# Computed volume per atom and minimum optical phonon frequency for crystals of space group P6_3mc

For this sheet I ran PET-MAD-S 1.6 calculations in UPET on 14 crystals of space group P6_3mc. The table gives the resulting volume per atom and minimum optical phonon frequency. The column of mean atomic mass needs no calculation, since the formula determines it.

```
crystal,volume per atom (Å³),min. optical phonon at Γ (cm⁻¹),mean atomic mass (u)
Hg2SeS,27.9,18.6,128.05
MgAuAs,19.4,51.1,98.73
K6HgTe4,40.2,31.6,85.96
NaHgP,25.4,20.9,84.85
MgCdSe2,27.5,31.9,73.66
TaVC2,12.1,85.8,63.98
ScVSbP,18.5,85.3,62.16
MgZnSe2,24.5,37.9,61.91
NaCdP,25.3,32.8,55.46
MgBeSe2,21.6,-96.4,47.81
ZrTiC2,13.3,115.8,40.78
NaZnP,21.9,35.7,39.78
Ti2VSiC2,11.5,96.0,33.13
VSiC2,10.9,125.2,25.76
```

Crystals with a larger volume per atom mostly have a lower minimum optical phonon frequency. I note an exception in MgCdSe2 and MgBeSe2: MgCdSe2 has the larger volume per atom (27.5 Å³, against 21.6 Å³ for MgBeSe2), while its minimum optical phonon frequency of 31.9 cm⁻¹ is higher than the −96.4 cm⁻¹ of MgBeSe2. Split into two groups, the table gives a mean minimum optical phonon frequency of 105.7 cm⁻¹ for the 4 crystals that contain carbon and 24.9 cm⁻¹ for all others. I should point out how to read the minus sign in the phonon table. A negative frequency there marks an imaginary one, which tells us that this form of the structure is not stable.